# Table of computed density of states near the Fermi level and mean nearest-neighbour distance for crystals that contain platinum

For 14 crystals that contain platinum, the density of states near the Fermi level and mean nearest-neighbour distance given here were obtained from calculations with PBE+D3(BJ), performed in VASP. The column for mean atomic mass is derived from the composition of each crystal rather than from the calculations.

```
crystal     structure  DOS within 0.2 eV of the Fermi level (states/eV per atom)  mean atomic mass (u)  mean nearest-neighbour distance (Å)
PtSO           P4/nmm                                                        0.6                  81.0                               2.2787
NbPtS4           P2/m                                                        0.6                  69.4                               2.4223
Pt2TeS            R3m                                                        0.5                 137.5                               2.4671
PtSeS          P6_3mc                                                        0.6                 102.0                               2.4838
PtIrTe2S2          Cm                                                        0.3                 117.8                               2.4976
TiPtSe4         P-3m1                                                        0.3                  93.1                               2.5369
NiPtTe2           R3m                                                        0.5                 127.2                               2.5436
PtTeS          P6_3mc                                                        0.5                 118.2                               2.5678
TaPtAs2I2          Pm                                                        0.4                 129.9                               2.6274
NbPtTe2Se2         Pm                                                        0.6                 116.9                               2.6313
Pt3Te4           R-3m                                                        0.3                 156.5                               2.6475
Pt2Te3           R-3m                                                        0.3                 154.6                               2.6627
PtTe        rock salt                                                        0.5                 161.3                               2.7569
PtPb2          I4/mmm                                                        0.6                 203.2                               2.9607
```

The mean nearest-neighbour distance ranges from 2.2787 Å for PtSO to 2.9607 Å for PtPb2. A larger mean nearest-neighbour distance is, for the most part, accompanied by a higher mean atomic mass. One deviation concerns NbPtTe2Se2 and Pt2TeS. The mean nearest-neighbour distance is larger for NbPtTe2Se2, at 2.6313 Å against 2.4671 Å, but the mean atomic mass of NbPtTe2Se2, 116.9 u, is lower than that of Pt2TeS, 137.5 u.